### Calculated formation energy, mean nearest-neighbour distance, effective hole mass and minimum direct gap of crystals of three elements

This table contains 8 crystals of three elements. Their formation energy, mean nearest-neighbour distance, effective hole mass and minimum direct gap were computed with LDA in VASP.

| crystal | structure | formation energy (eV/atom) | mean nearest-neighbour distance (Å) | hole mass (mₑ) | minimum direct gap (eV) |
|---|---|---|---|---|---|
| CdPbSe2 | R3m | -0.36 | 2.6794 | 0.5 | 1.52 |
| LiGe3P3 | Pmc2_1 | -0.19 | 2.3760 | 0.4 | 1.01 |
| Al3GaSe6 | R3 | -0.73 | 2.4993 | 0.5 | 0.85 |
| NaAsF4 | R-3m | -2.42 | 2.1270 | 3.5 | 4.01 |
| LuTaO4 | I-4m2 | -3.64 | 1.9913 | 2.9 | 2.94 |
| HfRhBi | half-Heusler | -0.67 | 2.7282 | 0.3 | 0.51 |
| K2SeO | P6_3mc | -1.14 | 2.3525 | 1.0 | 0.76 |
| Al2CS | R3m | -0.51 | 2.0214 | 0.5 | 1.67 |

Among the crystals listed, NaAsF4 has the largest effective hole mass, at 3.5 mₑ, and HfRhBi the smallest, at 0.3 mₑ. As a rule, crystals whose effective hole mass is larger have a lower formation energy. The tendency is not followed by CdPbSe2 and HfRhBi. Although the effective hole mass of CdPbSe2 is larger (0.5 mₑ against 0.3 mₑ), its formation energy is higher than that of HfRhBi (-0.36 eV/atom against -0.67 eV/atom).